Overview of mean nearest-neighbour distance and work function in films that contain platinum

Each of the 18 films that contain platinum in the table was calculated with PBE in Quantum ESPRESSO 7.5, and the columns give the resulting mean nearest-neighbour distance and work function.

\begin{tabular}{lrrrr}
\hline
crystal & crystal structure & film & mean nearest-neighbour distance (Å) & work function (eV) \\
\hline
PdPt3(111) & Cu3Au type & 6.9 Å & 2.781 & 5.59 \\
PtIrO4(100) & Cmmm & 12.9 Å & 1.989 & 6.74 \\
PtMo(100) & Pmma & 6.7 Å & 2.705 & 5.14 \\
PtSi(010) & Pnma & 9.1 Å & 2.394 & 4.97 \\
VPt2(010) & Immm & 5.7 Å & 2.667 & 4.65 \\
CuPt(11-20) & – & 10 Å, Cu at the surface & 2.616 & 4.86 \\
Hf2PtSi3(001) & – & 8 Å, Pt at the surface & 2.517 & 4.82 \\
GaPt(001) & P2\_13 & 7.5 Å & 2.565 & 4.63 \\
NiPtSiGe(010) & P2\_1/m & 3.6 Å & 2.294 & 4.49 \\
VNiPt(010) & Imm2 & 7.3 Å & 2.507 & 4.55 \\
Pt2Si3(0001) & P6\_3/mmc & 6.0 Å & 2.421 & 4.24 \\
Ti2ZnPt(110) & P4mm & 9.1 Å & 2.635 & 4.33 \\
PdPtBiSb(11-20) & P3m1 & 8.5 Å & 2.697 & 4.28 \\
PtGe(100) & Pnma & 5.8 Å & 2.504 & 4.87 \\
Ni2Pt3(001) & – & 10 Å, Ni at the surface & 2.596 & 4.64 \\
Al3Pt2(10-10) & P-3m1 & 11.0 Å & 2.499 & 4.67 \\
FeCoPt2(110) & Pmmm & 6.6 Å & 2.602 & 5.13 \\
NbAl3Pt2(110) & Pmc2\_1 & 7.4 Å & 2.499 & 4.52 \\
\hline
\end{tabular}

In this table, mean nearest-neighbour distance and work function show no clear relation. The work function ranges from 4.24 eV for Pt2Si3(0001) to 6.74 eV for PtIrO4(100).